Listed below are 8 films that contain indium with their band gap and electron affinity. All values were calculated with LDA, using VASP. Geometries come from an earlier relaxation with PBE.

| crystal | crystal structure | film | band gap (eV) | electron affinity (eV) |
|---|---|---|---|---|
| InCuO2(11-20) | P6_3/mmc | 8.4 Å | 0.2 | 4.853 |
| InAs(110) | zinc blende | 17.5 Å | 0.2 | 4.810 |
| ScInCdO4(11-20) | R3m | 8.7 Å | 1.4 | 4.487 |
| InSb(110) | zinc blende | 11.7 Å | 0.4 | 4.330 |
| Al3GaInAs5(11-20) | R3m | 8.2 Å | 1.1 | 4.307 |
| AlGa2In2P5(11-20) | R3m | 8.0 Å | 1.3 | 4.290 |
| AlIn2As3(100) | I-4m2 | 4.3 Å | 1.5 | 3.950 |
| KInTe2(101) | I4/mcm | 11.3 Å | 1.2 | 3.816 |

The electron affinity ranges from 3.816 eV for KInTe2(101) to 4.853 eV for InCuO2(11-20). A larger electron affinity tends to go with a smaller band gap, though not in every case.

Not every pair follows the tendency. ScInCdO4(11-20) has a larger electron affinity than Al3GaInAs5(11-20) (4.487 eV and 4.307 eV), but its band gap is larger (1.4 eV and 1.1 eV). InSb(110) and Al3GaInAs5(11-20) have nearly the same electron affinity (4.330 eV and 4.307 eV) but clearly different band gap: 0.4 eV against 1.1 eV.